## Crystals of space group R-3m: elastic constant C33 and Poisson's ratio

I calculated the elastic constant C33 and Poisson's ratio of 10 crystals of space group R-3m with EAM, using LAMMPS, and put the results in the table below.

| crystal | C33 (GPa) | Poisson's ratio |
|---|---|---|
| FeCoPt2 | 323.9 | 0.377 |
| FeCo2Ni | 304.7 | 0.344 |
| CoNi2Cu | 302.1 | 0.299 |
| CoNi2Pt | 286.8 | 0.353 |
| Zr2FeNi3 | 263.2 | 0.304 |
| Co2Au3 | 254.2 | 0.385 |
| Co2Cu3 | 246.7 | 0.326 |
| Co2Ag3 | 234.4 | 0.345 |
| NiAgPt2 | 226.1 | 0.370 |
| Ag4Au | 167.7 | 0.369 |

In this set, the Poisson's ratio and the elastic constant C33 don't seem to be connected in any obvious way. FeCo2Ni and Co2Ag3 are a good example that a similar Poisson's ratio doesn't mean a similar elastic constant C33. The Poisson's ratio values are 0.344 and 0.345, the elastic constant C33 values 304.7 GPa and 234.4 GPa.